### Maximum shift of a host atom and outward shift of the neighbours for a set of niobium vacancies

Below are maximum shift of a host atom and outward shift of the neighbours of 9 niobium vacancies, calculated with PBE using GPAW.

| crystal | crystal structure | defect | max. shift of a host atom (Å) | mean outward shift of neighbours (Å) |
|---|---|---|---|---|
| HfNb2VC4 | R3m | Nb vacancy (site 1 of 2), cell of 31 atoms | 0.1 | 0.02 |
| Ta2Nb2C3 | R3m | Nb vacancy (6-fold site), cell of 27 atoms | 0.1 | 0.04 |
| LiNbS2 | P6_3/mmc | Nb vacancy, cell of 31 atoms | 0.1 | 0.02 |
| TaNbAl6 | P4/mmm | Nb vacancy, cell of 31 atoms | 0.1 | -0.02 |
| HfNbC2 | Pmmn | Nb vacancy, cell of 31 atoms | 0.1 | 0.08 |
| NbAlMoC | P-6m2 | Nb vacancy, cell of 31 atoms | 0.1 | -0.08 |
| Nb3Ga | Pm-3n | Nb vacancy, cell of 31 atoms | 0.2 | 0.01 |
| NbGe3 | Pm-3n | Nb vacancy, cell of 31 atoms | 0.1 | 0.01 |
| NbSiC2 | P6_3mc | Nb vacancy, cell of 31 atoms | 0.1 | 0.10 |

The largest outward shift of the neighbours in the table belongs to the Nb vacancy in NbSiC2, at 0.10 Å, and the smallest to the Nb vacancy in NbAlMoC, at -0.08 Å. Sorting the table by outward shift of the neighbours leaves the maximum shift of a host atom without any clear pattern.